Table of maximum gap near the Fermi level and maximum atomic spin moment for nitrogen vacancies

Calculations with PBEsol in VASP gave the maximum gap near the Fermi level and maximum atomic spin moment of the 12 nitrogen vacancies shown below.

| crystal | crystal structure | defect | max. gap near the Fermi level (eV) | max. spin moment of an atom (μB) |
|---|---|---|---|---|
| Al2GaN3 | Cmc2_1 | N vacancy (site 3 of 3), cell of 47 atoms | 2.50 | 0.05 |
| ZnSiN2 | R-3m | N vacancy, cell of 27 atoms | 2.04 | 0.05 |
| AlGaB2N4 | Amm2 | N vacancy (next to 2 Al and 2 B), cell of 31 atoms | 1.73 | 0.14 |
| Ge2SiN4 | Cc | N vacancy (site 2 of 4), cell of 27 atoms | 0.93 | 0.15 |
| Al5In3N8 | P3m1 | N vacancy (site 2 of 8), cell of 47 atoms | 0.71 | 0.15 |
| Mg3ZnSi4N8 | P1 | N vacancy (site 2 of 8), cell of 31 atoms | 1.72 | 0.15 |
| ScAl2GaN4 | Pm | N vacancy (next to 1 Al, 1 Ga and 2 Sc), cell of 31 atoms | 1.34 | 0.16 |
| Al2BN3 | – | N vacancy, sheet, cell of 23 atoms | 2.80 | 0.16 |
| AgCNO | R3m | N vacancy, cell of 31 atoms | 1.86 | 0.18 |
| BN | Cmc2_1 | N vacancy, −3% biaxial strain in the (10-10) plane, cell of 31 atoms | 3.42 | 0.21 |
| ZrSi3Ge2N8 | Pm | N vacancy (site 1 of 8), cell of 41 atoms | 0.88 | 0.25 |
| Hf3Si3N8 | C2 | N vacancy (site 4 of 4), cell of 27 atoms | 1.27 | 0.30 |

The data give no clear trend of maximum gap near the Fermi level with maximum atomic spin moment. Averaged over the 3 crystals that contain boron, the maximum gap near the Fermi level is 2.65 eV. The remaining crystals average 1.47 eV. The largest maximum gap near the Fermi level in the table belongs to the N vacancy in BN (3.42 eV), the smallest to the N vacancy in Al5In3N8 (0.71 eV).